Volume per atom, elastic constant C11 and density of crystals that contain phosphorus

Here we look at 13 crystals that contain phosphorus. For each one, the table gives the volume per atom, elastic constant C11 and density, calculated with PET-MAD-S 1.6 using UPET.

| crystal | structure | volume per atom (Å³) | C11 (GPa) | density (g/cm³) |
|---|---|---|---|---|
| TaNb2P3 | I4/mmm | 16.5 | 249.3 | 7.7 |
| Ga2InSbP2 | P3m1 | 24.6 | 95.2 | 4.9 |
| ThP | CsCl type | 22.6 | 153.3 | 9.7 |
| Li2PbSbP | P4mm | 23.4 | 62.2 | 5.3 |
| Al4P3N | P-43m | 17.5 | 159.2 | 2.6 |
| HfTi3P3C | R3m | 14.6 | 273.2 | 6.1 |
| Cu4SnP4 | P-43m | 18.2 | 107.1 | 5.0 |
| K2Pb2SbP | P3m1 | 34.5 | 44.5 | 5.2 |
| Al2In3As2P3 | R3m | 24.6 | 113.6 | 4.3 |
| Lu4Sb3P | Pm-3m | 25.8 | 183.7 | 8.8 |
| LiCu4Bi2P | P4/mmm | 21.1 | 49.1 | 7.0 |
| TaNb6P7 | P-6m2 | 15.9 | 262.6 | 7.1 |
| In5Sb3P2 | R3m | 31.1 | 81.5 | 5.4 |

The crystal with the highest elastic constant C11 is HfTi3P3C (273.2 GPa), and the one with the lowest elastic constant C11 is K2Pb2SbP (44.5 GPa). As a rule, crystals with a larger volume per atom have a lower elastic constant C11, though the rule does not hold in every case. We can see an exception when we compare Lu4Sb3P with LiCu4Bi2P. Lu4Sb3P has the larger volume per atom (25.8 Å³ against 21.1 Å³), and yet its elastic constant C11 of 183.7 GPa is higher than the 49.1 GPa of LiCu4Bi2P.